The defect formation energy and maximum shift of a host atom of point defects in crystals that contain silicon

This table gives the defect formation energy and maximum shift of a host atom of 12 point defects in crystals that contain silicon. The figures were calculated, using MACE-MPA-0 within MACE 0.3.16.

| crystal | crystal structure | defect | defect formation energy (eV) | max. shift of a host atom (Å) |
|---|---|---|---|---|
| Y2HfSiO7 | Cm | O vacancy (site 1 of 5), cell of 32 atoms | 6.54 | 0.100 |
| Si2GeN4 | Pm | N vacancy (site 3 of 8), cell of 27 atoms | 4.74 | 0.101 |
| WSiGe | Cmmm | Si-on-W antisite (next to 4 Ge and 6 Si), cell of 36 atoms | 3.26 | 0.105 |
| Si9Ge3N16 | P1 | Si interstitial, cell of 29 atoms | 3.86 | 0.138 |
| NiRuSi2 | P2_1 | Si-on-Ni antisite, cell of 32 atoms | 2.13 | 0.220 |
| Si5C3 | Cm | C-on-Si antisite (next to 3 C), cell of 32 atoms | 2.27 | 0.261 |
| LuNi2Si2 | I4/mmm | Lu-on-Ni antisite, −1% biaxial strain in the (001) plane, cell of 25 atoms | 2.50 | 0.268 |
| Si11Ge | C2 | Si vacancy (site 1 of 6), cell of 35 atoms | 2.42 | 0.372 |
| SiPbC2 | P3m1 | Pb-on-Si antisite (site 1 of 2), cell of 32 atoms | 2.94 | 0.405 |
| TiSiC2 | R3m | O interstitial, cell of 29 atoms | -1.49 | 0.500 |
| Co3NiSi8 | Cmmm | Si interstitial, cell of 25 atoms | 3.22 | 1.948 |
| CoNi3Si8 | Pmmm | Co interstitial, cell of 25 atoms | -0.16 | 2.649 |

As a general trend, a crystal with a higher defect formation energy tends to have a smaller maximum shift of a host atom. One case running against this is the Si interstitial in Co3NiSi8, whose defect formation energy (3.22 eV) exceeds that of the Si-on-Ni antisite in NiRuSi2 (2.13 eV) while its maximum shift of a host atom (1.948 Å) is larger than that of the Si-on-Ni antisite in NiRuSi2 (0.220 Å). Compare the Si-on-W antisite in WSiGe and the Si interstitial in Co3NiSi8: their defect formation energies are almost equal, at 3.26 eV and 3.22 eV, whereas their maximum shifts of a host atom differ markedly, at 0.105 Å and 1.948 Å. Defect energies are for neutral defects, with atoms exchanged with the pure elements.